The table lists the Fermi velocity and net spin moment per atom of 9 crystals with the Heusler structure, calculated with PBE in Elk. Structural relaxation was carried out separately, with PBEsol, before these values were calculated. Unlike the other columns, the mean atomic mass is fixed by the formula and was not calculated.

| crystal | mean atomic mass (u) | mean Fermi velocity (×10⁵ m/s) | net moment per atom (μB) |
|---|---|---|---|
| FeCo2Ge | 62 | 2.7 | 1.360 |
| InFeCo2 | 72 | 5.8 | 1.273 |
| MnCo2Si | 50 | 5.2 | 1.250 |
| FeRu2Sn | 94 | 3.7 | 1.029 |
| AlCo2Ru | 61 | 3.2 | 1.017 |
| MnNi2Sn | 73 | 4.4 | 0.988 |
| MnNi2Sb | 74 | 4.6 | 0.963 |
| MnNi2Si | 50 | 3.9 | 0.939 |
| TiTaFe2 | 85 | 3.5 | 0.202 |

The mean atomic mass shows no obvious dependence on the net spin moment per atom across the table.